### Volume per atom and bulk modulus in a set of crystals of three elements

The volume per atom and bulk modulus shown here for 13 crystals of three elements were obtained by calculation, with PBE+D3 as the method and VASP 6.6.1 as the program. Unlike the other columns, the mean atomic mass needs no calculation beyond the chemical formula.

```
crystal          structure  volume per atom (Å³)  mean atomic mass (u)  bulk modulus (GPa)
GaInAs2              P-4m2                 26.01                    84                  57
Zn2TeS               P-4m2                 23.74                    73                  60
SiGeSn2              P-4m2                 28.72                    85                  52
Al3SbAs2             I-4m2                 25.21                    59                  63
LiAsSe2               C2/m                 21.20                    60                  28
Cs3RbH4              Pm-3m                 31.02                    61                   9
GaInSb2              P-4m2                 32.40                   107                  45
LaHS                P4/nmm                 17.70                    57                  76
Cd2TeS               P-4m2                 29.77                    96                  48
ZnSiN2                R-3m                  8.61                    30                 241
CsPbCl3   cubic perovskite                 36.46                    89                  27
CsRb3H4              Pm-3m                 28.36                    49                  10
CsCaCl3   cubic perovskite                 31.98                    56                  28
```

There is an inverse tendency here: a larger volume per atom usually comes with a lower bulk modulus. One exception is GaInSb2 compared with CsRb3H4. Although the volume per atom of GaInSb2 is larger, at 32.40 Å³ against 28.36 Å³, its bulk modulus of 45 GPa is higher than the 10 GPa of CsRb3H4. Likewise, when we compare SiGeSn2 with LiAsSe2, SiGeSn2 has the larger volume per atom of the two, at 28.72 Å³ versus 21.20 Å³, whereas its bulk modulus, 52 GPa, is higher than that of LiAsSe2, which is 28 GPa. No crystal in the table exceeds ZnSiN2 in bulk modulus, which reaches 241 GPa there, and none falls below Cs3RbH4, at 9 GPa.